# Crystals that contain silver: elastic constant C11, minimum optical phonon frequency and Young's modulus

This table lists the elastic constant C11, minimum optical phonon frequency and Young's modulus of 9 crystals that contain silver, calculated with PET-OMAD-S in UPET.

| crystal | structure | C11 (GPa) | min. optical phonon at Γ (cm⁻¹) | Young's modulus (GPa) |
|---|---|---|---|---|
| ScGaAg2 | Heusler | 97.1 | 100.44 | 46.1 |
| KYAg10 | P6/mmm | 115.5 | 19.60 | 80.5 |
| GaAgTeSe | P3m1 | 80.6 | 58.57 | 37.0 |
| AlAg | NiAs type | 153.8 | 48.37 | 88.3 |
| AlAg8 | I4/mmm | 174.4 | 88.37 | 103.5 |
| LiAg2Ge | Heusler | 84.9 | 90.43 | 63.7 |
| AlAgSe2 | I-42d | 74.8 | 22.79 | 38.5 |
| MgAg2SnS4 | I-4 | 69.8 | 38.03 | 44.9 |
| ScAgO2 | P6_3/mmc | 201.6 | 16.36 | 74.8 |

ScAgO2 shows the highest elastic constant C11 in the set, 201.6 GPa, while MgAg2SnS4 shows the lowest, 69.8 GPa. Crystals with a higher elastic constant C11 tend to have a higher Young's modulus as well, although the relation is not strict.

One case that departs from this is GaAgTeSe, whose elastic constant C11 of 80.6 GPa exceeds the 69.8 GPa of MgAg2SnS4, while its Young's modulus of 37.0 GPa is lower than the 44.9 GPa of MgAg2SnS4. A second departure from the tendency appears in the comparison of ScAgO2 with AlAg. Here ScAgO2 has the higher elastic constant C11 (201.6 GPa versus 153.8 GPa), whereas its Young's modulus, 74.8 GPa, is lower than the 88.3 GPa computed for AlAg.